The table lists band gap and electronic permittivity for 8 crystals that contain gallium. All values were calculated with r2SCAN in the unnamed plane-wave code.

| crystal | structure | band gap (eV) | electronic relative permittivity |
|---|---|---|---|
| Ga3AsP2 | P3m1 | 1.6 | 10.0 |
| Y2Sc2Ga3N7 | Imm2 | 1.4 | 8.7 |
| AlGa5P6 | C222 | 1.9 | 9.0 |
| Al2Ga4PN5 | C2 | 1.4 | 6.0 |
| GaAgO2 | P6_3/mmc | 1.1 | 5.6 |
| GaAg2BSe4 | I-4 | 1.3 | 8.0 |
| GaCd2AgSeS3 | Cm | 1.3 | 6.1 |
| YGa2N3 | Immm | 1.4 | 8.5 |

The electronic permittivity and the band gap tend to go together. A higher electronic permittivity usually comes with a larger band gap. An exception is GaAg2BSe4. It has a higher electronic permittivity than Al2Ga4PN5 (8.0 and 6.0), yet a smaller band gap (1.3 eV and 1.4 eV). Of these crystals, AlGa5P6 has the largest band gap, at 1.9 eV. GaAgO2 has the smallest band gap, at 1.1 eV. Crystals that contain phosphorus, 3 of them, have a mean band gap of 1.6 eV. The remaining ones have a mean of 1.3 eV.